# Change in volume per atom and substitution energy of point defects in crystals that contain gallium

The table covers 7 point defects in crystals that contain gallium. Each row gives the change in volume per atom and substitution energy as calculated with PET-OMAD-S+D3(BJ) in UPET.

```
crystal      crystal structure                                                                defect  change in volume (%)  substitution energy (eV)
AlGa3O6                     Cm                                            Sc-doped, cell of 30 atoms                  1.11                     −3.37
Al2Ga3SbAs4                R3m                                            Si-doped, cell of 30 atoms                 −0.14                      1.11
GaS                       R-3m  Ge-doped, +2.4% biaxial strain in the (0001) plane, cell of 28 atoms                  0.47                      1.21
GaAgBrN                    R3m                                            Ge-doped, cell of 28 atoms                 −0.07                      0.90
Al5GaSb6                  P3m1                                            Zn-doped, cell of 36 atoms                 −0.28                      0.55
AlGa5As4P2                Pmm2                                            Ge-doped, cell of 24 atoms                  0.19                      0.93
Al2GaN3                   P3m1                                             B-doped, cell of 48 atoms                 −2.40                      0.23
```

Sc-doped AlGa3O6 has the largest change in volume per atom in the table at 1.11 %, and B-doped Al2GaN3 the smallest change in volume per atom at −2.40 %. In this table the change in volume per atom and the substitution energy show no clear relation.